## Worked example: maximum shift of a host atom and maximum gap near the Fermi level of point defects in crystals that contain barium

We start from 9 point defects in crystals that contain barium. For each of them the table gives the maximum shift of a host atom and maximum gap near the Fermi level, calculated at the PBEsol level with the unnamed plane-wave code.

```
crystal	crystal structure	defect	max. shift of a host atom (Å)	max. gap near the Fermi level (eV)
Ba3Ti2SnO9	Cmm2	Ba vacancy (site 2 of 2), cell of 29 atoms	0.1	2.707
Ba2HfTiO6	Pmm2	Hf-on-Ti antisite, cell of 40 atoms	0.1	2.456
BaHgO2	R-3m	Hg vacancy, cell of 27 atoms	0.2	2.438
Ba2LaTaO6	Pmm2	O vacancy (site 1 of 5), cell of 29 atoms	0.3	1.303
Ba2In2O5	Ima2	O vacancy (site 1 of 3), cell of 35 atoms	0.4	1.432
Ba3Sr2Ta2Nb2O15	P3m1	Nb interstitial, cell of 25 atoms	0.4	1.399
Ba3AlAs3	Cmce	Cu interstitial, cell of 29 atoms	0.7	0.616
BaTe	CsCl type	Te interstitial, cell of 33 atoms	0.8	0.249
Ba3MgTaNbO9	P3m1	Ba interstitial, cell of 31 atoms	1.6	1.733
```

Crystals with a larger maximum gap near the Fermi level mostly have a smaller maximum shift of a host atom, although this is a tendency rather than a strict rule. The Ba interstitial in Ba3MgTaNbO9 and the O vacancy in Ba2LaTaO6 go against this. The maximum gap near the Fermi level is larger for the Ba interstitial in Ba3MgTaNbO9 (1.733 eV) than for the O vacancy in Ba2LaTaO6 (1.303 eV), whereas the maximum shift of a host atom of the Ba interstitial in Ba3MgTaNbO9, 1.6 Å, is larger than that of the O vacancy in Ba2LaTaO6, 0.3 Å. No crystal in the table exceeds the Ba vacancy in Ba3Ti2SnO9 in maximum gap near the Fermi level (2.707 eV), and none falls below the Te interstitial in BaTe (0.249 eV).